### Mean nearest-neighbour distance and Fermi velocity for a set of crystals of space group P3m1

This table contains mean nearest-neighbour distance and Fermi velocity of 6 crystals of space group P3m1. The values come from rVV10 calculations run in VASP. Mean atomic masses are derived from the formulas, not from the calculations.

\begin{tabular}{lrrr}
\hline
crystal & mean nearest-neighbour distance (Å) & mean atomic mass (u) & mean Fermi velocity (×10⁵ m/s) \\
\hline
Mn2PCl & 2.3496 & 44.08 & 2.055 \\
SnSbCl & 2.9925 & 91.97 & 3.144 \\
TaNbC & 2.2156 & 95.29 & 3.524 \\
TaNbSi & 2.5726 & 100.65 & 4.923 \\
AlBCS & 1.9944 & 20.47 & 6.639 \\
AlBTeC & 2.2002 & 44.35 & 9.095 \\
\hline
\end{tabular}

Crystals with a higher Fermi velocity tend to have a smaller mean nearest-neighbour distance. The tendency does not hold for SnSbCl compared with Mn2PCl. With Fermi velocity values of 3.144 ×10⁵ m/s and 2.055 ×10⁵ m/s, their mean nearest-neighbour distances are 2.9925 Å and 2.3496 Å, so the mean nearest-neighbour distance of SnSbCl is larger. SnSbCl has the largest mean nearest-neighbour distance, at 2.9925 Å. AlBCS has the smallest, at 1.9944 Å.